Overview of band gaps in crystals of space group P-43m that contain nitrogen

This table collects calculated band gaps for 13 crystals of space group P-43m that contain nitrogen, obtained with PBE in FLEUR. A prior relaxation with PBEsol provided the crystal structures for these calculations. Values of mean atomic mass follow from each formula and are not outputs of the calculations.

| crystal | band gap (eV) | mean atomic mass (u) |
|---|---|---|
| GaIn3N4 | 0.000 | 59 |
| Ga3SbN4 | 0.000 | 48 |
| AlIn3N4 | 0.539 | 53 |
| Y3AlN4 | 0.730 | 44 |
| Cu4BrN | 0.857 | 58 |
| Ga3InN4 | 1.035 | 48 |
| YGa3N4 | 1.425 | 44 |
| Ga3AlN4 | 2.365 | 37 |
| ScB3N4 | 2.914 | 17 |
| Al3BN4 | 3.369 | 18 |
| InB3N4 | 3.433 | 25 |
| GaAl3N4 | 3.435 | 26 |
| AlB3N4 | 3.602 | 14 |

Where the mean atomic mass is higher, the band gap is usually smaller. Compare GaAl3N4 and ScB3N4: the mean atomic mass is 26 u for GaAl3N4 and 17 u for ScB3N4, yet the band gap of GaAl3N4, 3.435 eV, is larger than that of ScB3N4, 2.914 eV.

Another counterexample is found in Cu4BrN and Ga3SbN4. With 58 u, Cu4BrN has a higher mean atomic mass than Ga3SbN4 with 48 u, while its band gap (0.857 eV) is larger than that of Ga3SbN4 (0.000 eV). The mean band gap is 3.329 eV among the 4 crystals that contain boron and 1.154 eV among the others.

PBE usually underestimates band gaps compared with measurement.